### Band gaps of crystals that contain lithium: calculated values

For 7 crystals that contain lithium, the band gaps were calculated with the unnamed code at the PBE+D4 level. The results are given in the table. Unlike the other quantities, the mean atomic mass follows from the composition alone and was not obtained from the calculations.

```
crystal	band gap (eV)	mean atomic mass (u)
Li2O (antifluorite)	5.0	10.0
LiAlO2 (R-3m)	6.4	16.5
LiCl (CsCl type)	4.5	21.2
LiGaO2 (R-3m)	4.0	27.2
Li2Se (antifluorite)	3.0	31.0
Li2Te (antifluorite)	2.5	47.2
LiInTe2 (chalcopyrite)	1.5	94.2
```

Of all entries, LiAlO2 has the largest band gap and LiInTe2 the smallest, with 6.4 eV and 1.5 eV respectively. Crystals with a higher mean atomic mass tend to have a smaller band gap. LiAlO2 goes against this: its mean atomic mass is higher than that of Li2O (16.5 u against 10.0 u), yet its band gap is larger (6.4 eV against 5.0 eV). For the 3 entries that contain oxygen, the band gap averages 5.1 eV. The remaining entries average 2.9 eV.